### Table of density of states near the Fermi level and work function for films that contain copper

The table lists density of states near the Fermi level and work function for 7 films that contain copper. All values were calculated with rev-vdW-DF2 in CP2K 2026.2. Structure relaxation was done in a separate step with PBEsol.

```
crystal        crystal structure   film  DOS within 0.2 eV of the Fermi level (states/eV per atom)  work function (eV)
TiAl2Cu(110)              P4/mmm  4.0 Å                                                       0.91               4.231
CuAg2Sn(010)              P2_1/m  9.1 Å                                                       0.26               4.609
BaCu2As2(100)             I4/mmm  4.2 Å                                                       0.48               3.327
CuO(101)                P4_2/mmc  5.0 Å                                                       0.60               5.865
CuAuSn2(010)                Pnnm  3.6 Å                                                       0.54               4.448
CuAu3(110)                P4/mmm  8.1 Å                                                       0.32               5.328
ZrCuSi2(100)              P4/nmm  3.7 Å                                                       0.70               4.851
```

For CuO(101), the work function is 5.865 eV. No other crystal in the table reaches this value. At the other end, BaCu2As2(100) has the smallest work function, 3.327 eV. The density of states near the Fermi level does not follow the work function in any clear way here.